## Elastic constant C11, formation energy, effective electron mass and effective hole mass computed for a set of crystals that contain beryllium

We calculated the elastic constant C11, formation energy, effective electron mass and effective hole mass of 8 crystals that contain beryllium with PBE. The runs were done in Quantum ESPRESSO. The table below collects the results.

```json
[
  {"crystal": "BeS", "structure": "zinc blende", "C11 (GPa)": 157.7, "formation energy (eV/atom)": -1.077, "electron mass (mₑ)": 0.372, "hole mass (mₑ)": 0.5},
  {"crystal": "Sc3BePS4", "structure": "P-43m", "C11 (GPa)": 107.4, "formation energy (eV/atom)": -1.408, "electron mass (mₑ)": 1.253, "hole mass (mₑ)": 1.1},
  {"crystal": "ZnBeTeSe", "structure": "P3m1", "C11 (GPa)": 102.2, "formation energy (eV/atom)": -0.546, "electron mass (mₑ)": 0.147, "hole mass (mₑ)": 0.3},
  {"crystal": "Be3HgS4", "structure": "P3m1", "C11 (GPa)": 125.4, "formation energy (eV/atom)": -0.716, "electron mass (mₑ)": 0.340, "hole mass (mₑ)": 0.7},
  {"crystal": "ZnBeCdS3", "structure": "P3m1", "C11 (GPa)": 100.2, "formation energy (eV/atom)": -0.739, "electron mass (mₑ)": 0.201, "hole mass (mₑ)": 0.5},
  {"crystal": "BeCdSi2P4", "structure": "I-4", "C11 (GPa)": 131.1, "formation energy (eV/atom)": -0.264, "electron mass (mₑ)": 0.354, "hole mass (mₑ)": 0.3},
  {"crystal": "BeCd2SeS2", "structure": "P3m1", "C11 (GPa)": 82.0, "formation energy (eV/atom)": -0.652, "electron mass (mₑ)": 0.160, "hole mass (mₑ)": 0.4},
  {"crystal": "BeCdSeS", "structure": "P3m1", "C11 (GPa)": 74.7, "formation energy (eV/atom)": -0.579, "electron mass (mₑ)": 0.155, "hole mass (mₑ)": 0.4}
]
```

- The elastic constant C11 spans from 74.7 GPa for BeCdSeS to 157.7 GPa for BeS.
- Crystals with a larger effective electron mass tend to have a higher elastic constant C11. The trend is not strict.
- An exception appears for Sc3BePS4 and BeCdSi2P4. Their effective electron masses are 1.253 mₑ and 0.354 mₑ, so the effective electron mass of Sc3BePS4 is larger. Their elastic constants C11 are 107.4 GPa and 131.1 GPa, so the elastic constant C11 of Sc3BePS4 is lower.
- For the 3 crystals that contain selenium, the elastic constant C11 averages 86.3 GPa. For the others, it averages 124.4 GPa.

Whether every crystal here can be made is not settled by such calculations. Some of them are known only on paper.